## Density, mean nearest-neighbour distance and density of states near the Fermi level across crystals that contain zirconium

This brief covers 6 crystals that contain zirconium. The density, mean nearest-neighbour distance and density of states near the Fermi level in the table come from my r2SCAN calculations in VASP. These calculations do not show whether every one of these crystals can be made, and some exist only on paper.

```
crystal     structure  density (g/cm³)  mean nearest-neighbour distance (Å)  DOS within 0.2 eV of the Fermi level (states/eV per atom)
ZrW2MoN4         P3m1            12.00                               2.1829                                                       0.35
ZrTaWN3          P3m1            12.62                               2.1892                                                       0.43
Zr2HfN3         P-3m1             9.38                               2.2638                                                       0.30
ZrCo2Si2       I4/mmm             6.63                               2.3568                                                       0.44
ZrWSi2Ge2          C2             8.29                               2.5716                                                       0.20
Sc2ZrNbAg4       Pmm2             7.67                               2.9095                                                       0.96
```

The density and the mean nearest-neighbour distance tend to move in opposite directions in this table. I note an exception in ZrTaWN3 and ZrW2MoN4. The density is 12.62 g/cm³ for ZrTaWN3 and 12.00 g/cm³ for ZrW2MoN4, and the mean nearest-neighbour distance is 2.1892 Å and 2.1829 Å, so the mean nearest-neighbour distance of ZrTaWN3 is larger. The largest mean nearest-neighbour distance in the table belongs to Sc2ZrNbAg4, at 2.9095 Å, and the smallest to ZrW2MoN4, at 2.1829 Å.